**Progress table: volume per atom and density of crystals that contain copper**

The table below lists the volume per atom and density I have calculated so far for 11 crystals that contain copper, using rSCAN in VASP. The mean atomic mass in the table is not a calculated result. It follows directly from the formula of each crystal.

```
crystal	mean atomic mass (u)	volume per atom (Å³)	density (g/cm³)
CoCuSnBi (P3m1)	112.54	18.684	10.0
Cu2Sb (P4/nmm)	82.95	16.150	8.5
Zr3ZnCu2 (Fd-3m)	77.69	17.331	7.4
Cu2HgSnSe4 (I-42m)	95.28	24.700	6.4
Cu2O (Pn-3m)	47.70	12.823	6.2
Al5CuRu2 (Pmm2)	50.07	13.748	6.0
Al2NiCu (P-6m2)	44.05	12.720	5.8
ScInCu2O4 (P-3m1)	43.86	13.227	5.5
MgCu2Se2 (P-4m2)	61.87	19.534	5.3
MgScCu2 (Heusler)	49.09	15.947	5.1
Al2Cu (antifluorite)	39.17	15.664	4.2
```

- Broadly, a crystal with a higher mean atomic mass also has a larger volume per atom in these results.
- The trend fails for Cu2O and Al2Cu. Cu2O leads in mean atomic mass, 47.70 u to 39.17 u, and yet its volume per atom of 12.823 Å³ is smaller than the 15.664 Å³ of Al2Cu.
- Of the crystals in the table, Cu2HgSnSe4 has the largest volume per atom (24.700 Å³) and Al2NiCu the smallest volume per atom (12.720 Å³).